Here you will find 7 crystals of two elements, each with its Fermi velocity and density of states near the Fermi level. None of these values are measured. They come from LDA+SOC calculations run in GPAW. Before these calculations, all structures had been relaxed with PBE.

| crystal | structure | mean Fermi velocity (×10⁵ m/s) | DOS within 0.2 eV of the Fermi level (states/eV per atom) |
|---|---|---|---|
| TiCu | R-3m | 3.245 | 1.223 |
| Pt3W | I4/mmm | 3.768 | 0.745 |
| NbCu | R-3m | 5.245 | 0.899 |
| ZrC | rock salt | 5.346 | 0.152 |
| TiC | rock salt | 5.447 | 0.152 |
| NbC | rock salt | 7.932 | 0.370 |
| TaC | rock salt | 9.144 | 0.329 |

Averaging the density of states near the Fermi level over the 4 crystals that contain carbon gives 0.251 states/eV per atom. The same average over the other crystals gives 0.956 states/eV per atom. The density of states near the Fermi level and the Fermi velocity mostly move in opposite directions: a higher density of states near the Fermi level usually comes with a lower Fermi velocity. NbC and ZrC are an example where the tendency fails: the density of states near the Fermi level of NbC is higher (0.370 states/eV per atom against 0.152 states/eV per atom), and still its Fermi velocity, 7.932 ×10⁵ m/s, is higher than the 5.346 ×10⁵ m/s found for ZrC.